Here are the lattice parameter c, density and band gap of 7 crystals of space group P31m. None of these values is taken from experiment: each comes from my own AM05 calculation in SIESTA 5.4.2.

| crystal | c (Å) | density (g/cm³) | band gap (eV) |
|---|---|---|---|
| Mg3Zn3TeSe5 | 6.78 | 4.286 | 1.92 |
| Al5InSb6 | 7.25 | 4.448 | 0.91 |
| Mg3Zn3Te5Se | 7.21 | 4.587 | 1.28 |
| ScAl2In3N6 | 5.45 | 5.353 | 1.39 |
| ZnCd5Te6 | 7.47 | 5.706 | 0.85 |
| Zn3Hg3TeSe2S3 | 6.65 | 6.598 | 0.50 |
| Hg3Pb3TeSe2S3 | 8.16 | 6.974 | 0.61 |

Among these crystals, the band gap of Mg3Zn3TeSe5 is largest, at 1.92 eV, while that of Zn3Hg3TeSe2S3 is smallest, at 0.50 eV. The density and the band gap tend to move in opposite directions: where the density is higher, the band gap is mostly smaller. The tendency does not hold for ScAl2In3N6 and Al5InSb6: although the density of ScAl2In3N6 (5.353 g/cm³) is higher than that of Al5InSb6 (4.448 g/cm³), the band gap of ScAl2In3N6 (1.39 eV) is larger than that of Al5InSb6 (0.91 eV).